For 6 crystals that contain platinum I ran LDA calculations in VASP 6.6.1. The table shows the resulting refractive index and static permittivity.

<table>
<tr><th>crystal</th><th>long-wavelength refractive index</th><th>static relative permittivity</th></tr>
<tr><td>HfPtSi</td><td>3.91</td><td>18.96</td></tr>
<tr><td>HfPtSn</td><td>3.97</td><td>19.56</td></tr>
<tr><td>HfPtGe</td><td>4.08</td><td>19.92</td></tr>
<tr><td>TiPtSi</td><td>4.26</td><td>23.00</td></tr>
<tr><td>TiPtGe</td><td>4.38</td><td>23.82</td></tr>
<tr><td>TiPtSn</td><td>4.46</td><td>25.14</td></tr>
</table>

The static permittivity ranges from 18.96 for HfPtSi up to 25.14 for TiPtSn. In this table the static permittivity and the refractive index put the crystals in the same order, without any exception.